Films with (010) faces: electron affinity, minimum direct gap and ionisation energy

The following table holds calculated values. It gives the electron affinity, minimum direct gap and ionisation energy for 15 films with (010) faces. The calculations used LDA in CP2K 2026.2. The structures used here were not relaxed with the same method. Their relaxation had been done with PBEsol.

| crystal | crystal structure | film | electron affinity (eV) | minimum direct gap (eV) | ionisation energy (eV) |
|---|---|---|---|---|---|
| Mg4ZnO5(010) | Immm | 8.4 Å | 2.523 | 2.704 | 5.2 |
| ZrTiPb2O6(010) | Amm2 | 12.0 Å | 3.533 | 2.292 | 5.8 |
| ScAl2InO6(010) | P2_1/c | 7.7 Å | 4.283 | 2.272 | 6.6 |
| AlBN2(010) | Pmc2_1 | 5.0 Å | 3.394 | 2.019 | 5.4 |
| MgZn3O4(010) | Cm | 4.9 Å | 4.319 | 1.829 | 6.1 |
| CsI3(010) | Pnma | 13.6 Å | 4.151 | 1.785 | 5.9 |
| Ga5SbAs2P2(010) | Cm | 4.0 Å | 3.840 | 1.649 | 5.3 |
| Al5InAs3P3(010) | Cm | 12.0 Å | 4.434 | 1.503 | 5.5 |
| GeSe2(010) | Fdd2 | 21.6 Å | 4.518 | 1.309 | 5.8 |
| Al3InBi3As(010) | Cm | 8.9 Å | 4.090 | 0.985 | 4.8 |
| Al2GaBSb2As2(010) | Cm | 10.0 Å | 4.498 | 0.823 | 5.2 |
| Ga2InAsP2(010) | Imm2 | 18.0 Å | 4.594 | 0.778 | 5.1 |
| Al2GaIn3As3P3(010) | Cm | 6.1 Å | 4.885 | 0.663 | 5.3 |
| AlB3As2P2(010) | Cm | 8.5 Å | 4.865 | 0.463 | 5.3 |
| CsRbSiI5Br(010) | Imm2 | 11.9 Å | 5.552 | 0.172 | 5.7 |

Mg4ZnO5(010) has the largest minimum direct gap in the table, at 2.704 eV. CsRbSiI5Br(010) has the smallest, at 0.172 eV. Where the minimum direct gap is larger, the electron affinity is usually smaller. Compare ScAl2InO6(010) with Ga5SbAs2P2(010). The minimum direct gap is larger for ScAl2InO6(010) (2.272 eV against 1.649 eV). The electron affinity is larger for ScAl2InO6(010) (4.283 eV against 3.840 eV). This runs against the tendency. Another counterexample involves MgZn3O4(010) and Al3InBi3As(010). Of the two, MgZn3O4(010) has the larger minimum direct gap: 1.829 eV, while Al3InBi3As(010) has 0.985 eV. Still, MgZn3O4(010) has an electron affinity of 4.319 eV, which is larger than the 4.090 eV of Al3InBi3As(010). Consider the 4 crystals that contain oxygen. Their minimum direct gap has a mean of 2.274 eV. The other crystals have a mean minimum direct gap of 1.104 eV.